Using CP2K 2026.2 at the PBE level, I obtained the minimum direct gap, volume per atom and density for 15 crystals of space group Pm-3m, as tabulated below. The mean atomic mass in the table is not a result of the calculations but follows directly from each formula.

```
crystal	minimum direct gap (eV)	volume per atom (Å³)	mean atomic mass (u)	density (g/cm³)
Al3InN4	2.984	9.90	31	5.28
GaAl3N4	1.800	8.81	26	4.87
Sr4Te3Se	2.054	36.31	102	4.64
Ba3CaF8	6.105	18.82	50	4.44
Ca4Te3Se	1.740	31.24	78	4.13
Ca3SbN	0.428	23.28	51	3.65
K3AuO	0.597	30.31	66	3.62
Ba3CaH8	0.511	19.16	38	3.32
Ba3CaCl8	4.689	31.70	61	3.21
Li4Br3Cl	5.137	19.97	38	3.15
Rb4Br3Cl	4.264	42.18	77	3.04
Na3BrO	1.833	19.83	33	2.76
K4Br3Cl	4.420	36.45	54	2.46
Ca3PCl3	2.105	26.77	37	2.28
Na3ClO	2.029	18.90	24	2.12
```

I observe a tendency for the volume per atom to increase along with the mean atomic mass, with some exceptions. An exception is found for Ba3CaF8 and Na3BrO: the mean atomic mass of Ba3CaF8 is higher (50 u against 33 u), yet its volume per atom is smaller (18.82 Å³ against 19.83 Å³). Of all entries, Rb4Br3Cl has the largest volume per atom (42.18 Å³) and GaAl3N4 the smallest (8.81 Å³). Measured volumes are usually slightly smaller than those from PBE, so measured densities are usually slightly higher.